Listed: density of states near the Fermi level and outward shift of the neighbours of 13 copper vacancies. All values were calculated with LDA in VASP.

```
crystal    crystal structure                                                                 defect  DOS within 0.4 eV of the Fermi level (states/eV per atom)  mean outward shift of neighbours (Å)
TiCu                  P4/nmm  Cu vacancy, −1.5% biaxial strain in the (001) plane, cell of 31 atoms                                                       0.60                                 -0.03
Cu2IN                  I-4m2                                           Cu vacancy, cell of 35 atoms                                                       0.62                                  0.04
BaCu3O4                 Cmmm                             Cu vacancy (site 2 of 2), cell of 31 atoms                                                       0.36                                  0.21
Cu                       fcc                                           Cu vacancy, cell of 26 atoms                                                       0.30                                 -0.03
BaCuP               P6_3/mmc                                           Cu vacancy, cell of 23 atoms                                                       0.31                                  0.11
Hf3Cu4Ge2              P-62m                             Cu vacancy (9-fold site), cell of 26 atoms                                                       0.37                                 -0.09
CuSn               NiAs type                                           Cu vacancy, cell of 31 atoms                                                       0.32                                 -0.07
Be3Cu                   C2/m                                           Cu vacancy, cell of 23 atoms                                                       0.18                                 -0.05
CaCuO2                P4/mmm                                           Cu vacancy, cell of 31 atoms                                                       0.21                                  0.10
Cu7Pd                   Pmmm                             Cu vacancy (site 1 of 4), cell of 31 atoms                                                       0.32                                 -0.03
ZnCuO2                  P3m1                                           Cu vacancy, cell of 35 atoms                                                       0.60                                  0.42
Hf2Cu                 I4/mmm                                           Cu vacancy, cell of 26 atoms                                                       0.57                                  0.01
MgCuO2              I4_1/amd                                           Cu vacancy, cell of 31 atoms                                                       0.36                                  0.16
```

- The outward shift of the neighbours ranges from -0.09 Å for the Cu vacancy in Hf3Cu4Ge2 to 0.42 Å for the Cu vacancy in ZnCuO2.
- In this set, the density of states near the Fermi level and the outward shift of the neighbours appear unrelated.
- Averaged over the 4 crystals that contain oxygen, the outward shift of the neighbours is 0.22 Å. Over the remaining crystals it is -0.02 Å.